Computed formation energy and lattice parameter a of crystals of space group P4/n that contain oxygen

We calculated the formation energy and lattice parameter a of 7 crystals of space group P4/n that contain oxygen with PBEsol in VASP, and the table collects the results. The mean atomic mass was obtained from the chemical formula rather than from the calculations.

| crystal | formation energy (eV/atom) | mean atomic mass (u) | a (Å) |
|---|---|---|---|
| LaScAlBiO6 | -2.894 | 51.6 | 5.48 |
| VPO5 | -2.332 | 23.1 | 6.04 |
| MoPO5 | -2.124 | 29.6 | 6.22 |
| CrMoO6 | -1.755 | 30.5 | 4.88 |
| CrPO5 | -2.016 | 23.3 | 5.84 |
| WMoO6 | -2.103 | 47.0 | 5.21 |
| MoSO6 | -1.358 | 28.0 | 4.77 |

Among these crystals, MoSO6 has the smallest lattice parameter a, 4.77 Å, while that of MoPO5 is largest, 6.22 Å. The lattice parameter a and the formation energy tend to move in opposite directions: a larger lattice parameter a usually means a lower formation energy. For MoPO5 and LaScAlBiO6, the lattice parameter a is 6.22 Å and 5.48 Å, and the formation energy is -2.124 eV/atom and -2.894 eV/atom. Here the crystal with the larger lattice parameter a has the higher formation energy, against the tendency. Averaged over the 3 crystals that contain phosphorus, the lattice parameter a is 6.03 Å. For the remaining crystals the mean is 5.08 Å.